### Computed substitution energy and density of states near the Fermi level of carbon-doped crystals

All 9 carbon-doped crystals in the table were calculated in VASP with PBE, and the substitution energy and density of states near the Fermi level given are the resulting values.

```
crystal   crystal structure                     defect  substitution energy (eV)  DOS within 0.4 eV of the Fermi level (states/eV per atom)
TaW2N3                P-6m2  C-doped, cell of 24 atoms                    −0.789                                                      0.422
CaN2                 I4/mmm  C-doped, cell of 24 atoms                    −0.004                                                      0.455
ZrMoN2                P-6m2  C-doped, cell of 36 atoms                     0.634                                                      0.535
Hf3TiN4               Pm-3m  C-doped, cell of 32 atoms                     1.144                                                      0.360
Hf3Ti2N5               C2/m  C-doped, cell of 30 atoms                     1.222                                                      0.370
Zr3HfN4                Pmmm  C-doped, cell of 32 atoms                     1.300                                                      0.312
ZrHfTiN3               P3m1  C-doped, cell of 24 atoms                     1.401                                                      0.349
GaInAsN                 R3m  C-doped, cell of 28 atoms                     1.542                                                      0.125
Li2F              CdI2 type  C-doped, cell of 27 atoms                     7.996                                                      0.191
```

Of all the entries, C-doped Li2F comes out with the highest substitution energy (7.996 eV) and C-doped TaW2N3 with the lowest substitution energy (−0.789 eV). There is a general tendency here: where the density of states near the Fermi level is higher, the substitution energy is usually lower. Comparing C-doped ZrMoN2 and C-doped TaW2N3 shows an exception. The density of states near the Fermi level is higher for C-doped ZrMoN2 (0.535 states/eV per atom) than for C-doped TaW2N3 (0.422 states/eV per atom). The substitution energy, however, is higher for C-doped ZrMoN2 (0.634 eV) than for C-doped TaW2N3 (−0.789 eV).